### Density of states near the Fermi level and work function for a set of films that contain nickel

The table lists the density of states near the Fermi level and work function of 15 films that contain nickel, calculated with RPBE in SIESTA 5.4.2. The calculations used crystal structures relaxed with PBEsol.

```
crystal         crystal structure    film  DOS within 0.2 eV of the Fermi level (states/eV per atom)  work function (eV)
NiSi2(111)               fluorite  15.6 Å                                                       0.31               4.415
FeNiPt2(110)                 Pmmm   8.6 Å                                                       1.03               4.803
Ni2AsP(010)                  C2/m   5.2 Å                                                       0.67               4.543
ZrTiNiSi3(010)               Amm2   3.7 Å                                                       1.07               3.804
NiCu(11-20)                  R-3m   6.2 Å                                                       1.03               4.011
NiGe(001)                    Pnma   5.7 Å                                                       0.52               4.072
CoNiSi2(010)               Pmn2_1   5.2 Å                                                       1.00               4.674
NiPtSiGe(100)              Pmn2_1   3.5 Å                                                       0.64               4.657
NiIrSi2(110)                 Pmm2   6.7 Å                                                       0.40               4.601
GaNi2Bi(010)               Pmc2_1  18.0 Å                                                       0.43               3.854
NiSi(100)                    Pnma   5.1 Å                                                       0.78               4.664
FeNi(101)                  P4/mmm   6.1 Å                                                       0.87               4.560
CoNiPd(11-20)                P3m1   5.2 Å                                                       1.16               4.149
Ni3Sn(0001)              P6_3/mmc   4.2 Å                                                       1.42               4.343
Al4Ni3(001)                  C2/m  13.5 Å                                                       0.53               4.012
```

With 4.803 eV, FeNiPt2(110) has the largest work function in the table, while ZrTiNiSi3(010) has the smallest, 3.804 eV. A clear trend of the work function with the density of states near the Fermi level is not found for these crystals.